## Calculated bulk modulus and formation energy for crystals that contain selenium

The table below lists the bulk modulus and formation energy of 8 crystals that contain selenium, all calculated with SevenNet-l3i5 in SevenNet.

```
crystal             structure  bulk modulus (GPa)  formation energy (eV/atom)
SrRuSe3      cubic perovskite                  61                      -0.455
Zn4TeSeS2                P3m1                  56                      -0.646
Sn6Se5S                  P2/m                  50                      -0.426
CdPbSeS                   R3m                  47                      -0.520
Zn4HgTe2Se3               R3m                  47                      -0.504
AlGa3TeSeS2                P1                  29                      -0.519
NaLiSe2              P6_3/mmc                  22                      -0.834
KNa2Se3                  Amm2                  21                      -0.877
```

On the whole, the bulk modulus was higher where the formation energy was higher, although the tendency was not strict. Against this tendency, Zn4HgTe2Se3 had a higher formation energy than Zn4TeSeS2 (-0.504 eV/atom against -0.646 eV/atom) but a bulk modulus that was lower (47 GPa against 56 GPa).

Of the crystals in the table, SrRuSe3 had the highest bulk modulus, at 61 GPa, and KNa2Se3 the lowest bulk modulus, at 21 GPa. A nearly equal formation energy did not mean a similar bulk modulus: CdPbSeS (-0.520 eV/atom) and AlGa3TeSeS2 (-0.519 eV/atom) gave a bulk modulus of 47 GPa and 29 GPa, respectively.